# Calculated values of band gaps for crystals that contain aluminium

We calculated the band gaps of 7 crystals that contain aluminium with WC as implemented in PySCF, and the values are collected in the table. The geometries used here were taken from earlier relaxations with PBEsol. The mean atomic mass in the table was obtained from the chemical formula and was not a result of the calculations.

```
crystal             band gap (eV)  mean atomic mass (u)
AlGaIn2As4 (P-42m)          0.189                 78.25
InAlSb2 (P3m1)              0.455                 96.33
AlIn3N4 (P-43m)             0.489                 53.43
Al2BiSb (P-4m2)             0.627                 96.18
AlGaIn2N4 (P-42m)           0.758                 47.80
ScAlN2 (P-4m2)              2.030                 24.99
AlN (wurtzite)              4.130                 20.49
```

Crystals with a larger band gap generally had a lower mean atomic mass, although the trend was not strict. Compared with AlGaIn2As4, InAlSb2 had a larger band gap (0.455 eV against 0.189 eV) but a higher mean atomic mass (96.33 u against 78.25 u), contrary to the trend. It should be kept in mind that WC tends to give band gaps below the measured values.